The table lists the formation energy and density of 13 crystals that contain tin. The values were calculated with PET-OMAD-S in UPET 0.3.1. Unlike the other values, the mean atomic mass follows directly from the formula.

\begin{tabular}{lrrrr}
\hline
crystal & structure & formation energy (eV/atom) & density (g/cm³) & mean atomic mass (u) \\
\hline
K2SnCl6 & P4/mnc & -1.5132 & 2.74 & 45.5 \\
Mg8GeSn3 & Pm-3m & -0.2246 & 3.52 & 51.9 \\
Si3Sn2 & Imm2 & 0.1342 & 4.23 & 64.3 \\
Si2SnPbC2 & Imm2 & 0.3070 & 6.59 & 67.7 \\
SiGeSn & Cm & 0.0721 & 4.81 & 73.1 \\
La2Sc2SiSn & I4mm & -0.6238 & 5.43 & 85.8 \\
Si2SnPb & P3m1 & 0.3044 & 5.63 & 95.5 \\
Ge3Sn2Te4Se & Cm & -0.1897 & 6.31 & 104.5 \\
Nb6IrSn & Pm-3 & -0.2882 & 10.35 & 108.5 \\
In3Ag3SnSb & Pmm2 & 0.0659 & 8.28 & 113.6 \\
AuPdSn2 & P-3m1 & -0.3961 & 10.75 & 135.2 \\
AuSn2 & Pbca & -0.1733 & 10.07 & 144.8 \\
AuSn2Pb2 & Ccc2 & -0.0592 & 10.57 & 169.8 \\
\hline
\end{tabular}

No clear link between the formation energy and the density appears in these data.